Table of volume per atom and formation energy: crystals of space group P2_1

For this sheet I ran SevenNet-l3i5 calculations in SevenNet on 7 crystals of space group P2_1. The table gives the resulting volume per atom and formation energy.

\begin{tabular}{lrr}
\hline
crystal & volume per atom (Å³) & formation energy (eV/atom) \\
\hline
HfTiO4 & 10.80 & -3.25 \\
ZrTiO4 & 11.07 & -3.14 \\
ScNbO4 & 11.31 & -2.97 \\
CoNiSiGe & 11.91 & -0.38 \\
Ni2AsPS2 & 14.75 & -0.36 \\
GaCo2As & 12.61 & -0.26 \\
Fe2BSb & 13.98 & 0.09 \\
\hline
\end{tabular}

In this table Ni2AsPS2 has the largest volume per atom, 14.75 Å³, and HfTiO4 the smallest, 10.80 Å³. Crystals with a higher formation energy mostly have a larger volume per atom as well. The tendency does not hold for GaCo2As and Ni2AsPS2: although the formation energy of GaCo2As (-0.26 eV/atom) is higher than that of Ni2AsPS2 (-0.36 eV/atom), the volume per atom of GaCo2As (12.61 Å³) is smaller than that of Ni2AsPS2 (14.75 Å³). The 3 crystals that contain oxygen have a mean volume per atom of 11.06 Å³. For the others the mean is 13.31 Å³.